Surface energy and mean nearest-neighbour distance of films with (101) faces that contain arsenic

Listed below are surface energy and mean nearest-neighbour distance for 12 films with (101) faces that contain arsenic. None of the values is measured, since all come from PBEsol calculations in VASP 6.6.1.

```
crystal,crystal structure,film,surface energy (J/m²),mean nearest-neighbour distance (Å)
CaCo2As2(101),I4/mmm,3.7 Å,1.2,2.34
EuCo2As2(101),I4/mmm,7.4 Å,1.2,2.39
LaCo2As2(101),I4/mmm,11.2 Å,1.2,2.41
SrCo2As2(101),I4/mmm,11.1 Å,1.1,2.42
SrFe2As2(101),I4/mmm,7.4 Å,1.4,2.43
BaNi2As2(101),I4/mmm,11.6 Å,0.8,2.48
BaFe2As2(101),I4/mmm,3.7 Å,1.1,2.51
BaCu2As2(101),I4/mmm,3.9 Å,0.7,2.51
CsFe2As2(101),I4/mmm,7.2 Å,0.9,2.54
BaCr2As2(101),I4/mmm,11.5 Å,1.1,2.57
BaZn2As2(101),I4/mmm,3.9 Å,0.6,2.58
NaMgAs(101),P4/nmm,11.2 Å,0.8,2.74
```

NaMgAs(101) shows the largest mean nearest-neighbour distance in the table, with 2.74 Å. CaCo2As2(101) lies at the other end, with 2.34 Å. Crystals with a higher surface energy tend to have a smaller mean nearest-neighbour distance.

BaCr2As2(101) runs against this tendency when compared with BaNi2As2(101). Its surface energy is higher, with 1.1 J/m² as opposed to 0.8 J/m². Its mean nearest-neighbour distance, however, is larger, with 2.57 Å as opposed to 2.48 Å. SrFe2As2(101) likewise breaks the pattern relative to CaCo2As2(101). It has the higher surface energy of the two, 1.4 J/m² compared with 1.2 J/m². Its mean nearest-neighbour distance is nonetheless larger, 2.43 Å compared with 2.34 Å.